Each row of the table is one of 10 point defects in crystals that contain antimony. The columns give the change in volume per atom and substitution energy. These are results of MACE-MPA-0 calculations in MACE 0.3.16.

| crystal | crystal structure | defect | change in volume (%) | substitution energy (eV) |
|---|---|---|---|---|
| K2Mg2SbAs | C2/c | Te-doped, cell of 24 atoms | 1.767 | -0.5 |
| AlInSbN | R3m | O-doped, cell of 28 atoms | 1.321 | -2.9 |
| AuSb2 | Pa-3 | Ga-doped, cell of 24 atoms | -0.024 | 0.5 |
| AlGa4Sb5 | Cm | Si-doped, cell of 30 atoms | -1.974 | 0.7 |
| La2Sb | I4/mmm | As-doped, cell of 30 atoms | -1.308 | -0.1 |
| AlGa3In2Sb6 | P3m1 | Ge-doped, cell of 36 atoms | -0.957 | 0.7 |
| AlGaSbAs | R3m | Pb-doped, cell of 28 atoms | 2.809 | 1.0 |
| Al2In3Sb4As | Cm | Cd-doped, cell of 30 atoms | -0.065 | 0.1 |
| Pt2Bi3Sb | R-3 | Pb-doped, cell of 24 atoms | 0.834 | 0.4 |
| Ga3Sb2As | Pm | Sn-doped, cell of 24 atoms | 1.778 | 0.5 |

There is no clear link between the substitution energy and the change in volume per atom in this set. Group the crystals by whether they contain gallium. There are 4 that do, with a mean substitution energy of 0.7 eV. The others have a mean substitution energy of -0.4 eV. All defects here carry no charge. The atoms that are added or removed are exchanged with the pure elements.